## Calculated substitution energy, distance to the site's neighbours and change in volume per atom of point defects in crystals that contain cadmium

For 8 point defects in crystals that contain cadmium, we calculated the substitution energy, distance to the site's neighbours and change in volume per atom with PBEsol, using Quantum ESPRESSO, and collect the results in the following table.

| crystal | crystal structure | defect | substitution energy (eV) | mean distance to neighbours (Å) | change in volume (%) |
|---|---|---|---|---|---|
| BaCd11 | I4_1/amd | Ag-doped, cell of 24 atoms | 0.06 | 3.141 | −0.95 |
| CdTe | I-4m2 | Ag-doped, +0.75% biaxial strain in the (001) plane, cell of 32 atoms | 1.18 | 2.739 | −0.79 |
| Cd4Te2SeS | R3m | Al-doped, cell of 32 atoms | 0.36 | 2.528 | −0.41 |
| CdHgS2 | P3m1 | P-doped, cell of 36 atoms | 1.55 | 2.453 | −0.18 |
| MgZnCdO3 | P3m1 | N-doped, cell of 36 atoms | 4.72 | 2.108 | 0.07 |
| SrCd | CsCl type | Ba-doped, cell of 32 atoms | 0.04 | 3.504 | 0.96 |
| Zn3Cd3TeS5 | P3m1 | Ga-doped, cell of 36 atoms | 1.17 | 2.431 | 1.38 |
| Cd3Te2Se | P3m1 | I-doped, cell of 36 atoms | 0.57 | 3.066 | 2.41 |

Looking down the table, one sees that the distance to the site's neighbours mostly runs opposite to the substitution energy: crystals with a higher substitution energy usually have a smaller distance to the site's neighbours. The trend does not hold for Ag-doped CdTe and Al-doped Cd4Te2SeS. Although Ag-doped CdTe has the higher substitution energy of the two (1.18 eV against 0.36 eV), its distance to the site's neighbours is larger than that of Al-doped Cd4Te2SeS (2.739 Å against 2.528 Å). Among the crystals in the table, N-doped MgZnCdO3 has the highest substitution energy (4.72 eV) and Ba-doped SrCd has the lowest substitution energy (0.04 eV). Defect energies are for neutral defects, with atoms exchanged with the pure elements.